Table of density of states near the Fermi level and density for crystals that contain bismuth

This entry covers 10 crystals that contain bismuth. Their density of states near the Fermi level and density come from LDA calculations run in CP2K 2026.2.

| crystal | structure | DOS within 0.2 eV of the Fermi level (states/eV per atom) | density (g/cm³) |
|---|---|---|---|
| InBi | wurtzite | 0.05 | 7.35 |
| Bi3Se4 | R-3m | 0.41 | 8.15 |
| In5Ni2Ag2Bi | P3m1 | 0.46 | 9.20 |
| In2Ni3Bi2 | C2/m | 0.52 | 10.67 |
| Bi4TeSe3 | R-3m | 0.54 | 8.89 |
| CaZn2BiAs | P3m1 | 0.07 | 6.66 |
| CaZnGeBi2 | P-6m2 | 0.41 | 6.86 |
| AlBBiAs | P3m1 | 0.37 | 6.75 |
| Ga3InBBi5 | R3m | 0.13 | 7.75 |
| BiSe | P2_1/c | 0.33 | 8.22 |

In general, where the density of states near the Fermi level is higher, the density is higher too, with some exceptions. It does not hold for CaZnGeBi2 and BiSe. Here the crystal with the higher density of states near the Fermi level, CaZnGeBi2 (0.41 states/eV per atom against 0.33 states/eV per atom), is also the one whose density is lower (6.86 g/cm³ against 8.22 g/cm³). The same break in the trend shows up for AlBBiAs and InBi. Although AlBBiAs has the higher density of states near the Fermi level of the two (0.37 states/eV per atom versus 0.05 states/eV per atom), its density (6.75 g/cm³) is lower than that of InBi (7.35 g/cm³). Averaged over the 4 crystals that contain indium, the density is 8.74 g/cm³. For the rest it is 7.59 g/cm³.